# Calculated Fermi velocity and density of states near the Fermi level of crystals that contain nickel

Using FLEUR, the Fermi velocity and density of states near the Fermi level were calculated at the WC level for 12 crystals that contain nickel, and the values are summarised in the following table. The structures were not relaxed in this step but had already been optimised with PBEsol. The mean atomic mass given in the table is derived from the composition alone and is not a result of the calculations.

\begin{tabular}{lrrr}
\hline
crystal & mean Fermi velocity (×10⁵ m/s) & DOS within 0.2 eV of the Fermi level (states/eV per atom) & mean atomic mass (u) \\
\hline
CoNiPtRu (Pmmm) & 2.73 & 1.601 & 103.44 \\
CoNi3 (P4/mmm) & 1.89 & 1.516 & 58.75 \\
VNi2Sn (Heusler) & 2.00 & 1.176 & 71.76 \\
TiAlNi2 (Heusler) & 2.96 & 0.848 & 48.06 \\
ZrNi2Sn (Heusler) & 3.70 & 0.575 & 81.83 \\
NiSn (CsCl type) & 6.01 & 0.558 & 88.70 \\
AlNiCu (half-Heusler) & 7.17 & 0.532 & 49.74 \\
NiSb (NiAs type) & 6.10 & 0.506 & 90.23 \\
NiCu3 (P-6m2) & 5.50 & 0.504 & 62.33 \\
Al2Ni (P-3m1) & 6.30 & 0.384 & 37.55 \\
NiSi (CsCl type) & 7.00 & 0.283 & 43.39 \\
Al2Ni (Immm) & 7.54 & 0.272 & 37.55 \\
\hline
\end{tabular}

Broadly speaking, the Fermi velocity and the density of states near the Fermi level move in opposite directions: where the former is higher, the latter is usually lower. The comparison of AlNiCu with NiCu3 runs counter to this trend. Although AlNiCu has the higher Fermi velocity of the two (7.17 ×10⁵ m/s against 5.50 ×10⁵ m/s), its density of states near the Fermi level is higher (0.532 states/eV per atom against 0.504 states/eV per atom).